Listed here are 9 point defects in crystals that contain oxygen, each with its gap between filled and empty levels and maximum atomic spin moment as calculated in CP2K 2026.2 at the PBE level.

```
crystal	crystal structure	defect	gap between filled and empty levels (eV)	max. spin moment of an atom (μB)
YTaO4	P2/c	Ti-doped, cell of 24 atoms	0.0	0.166
LiSn2BiO6	R3	Pb-doped, cell of 40 atoms	0.2	0.317
TaInO4	Cmmm	Si-doped, +2% biaxial strain in the (100) plane, cell of 24 atoms	0.0	0.512
YAlO3	P3m1	8.33% N	0.0	0.806
AlGaO3	R32	16.7% N	0.5	0.845
Zr2HfTiO8	P-42m	12.5% N	1.1	0.867
MgZnO2	P3m1	Ni-doped, cell of 36 atoms	0.2	1.642
ZrHfSi2O8	I-4m2	25% Fe	0.0	3.241
NbMnO4	Cmmm	Ti-doped, cell of 24 atoms	0.0	4.170
```

No clear trend links the gap between filled and empty levels to the maximum atomic spin moment in the data shown here. The maximum atomic spin moment ranges from 0.166 μB for Ti-doped YTaO4 up to 4.170 μB for Ti-doped NbMnO4.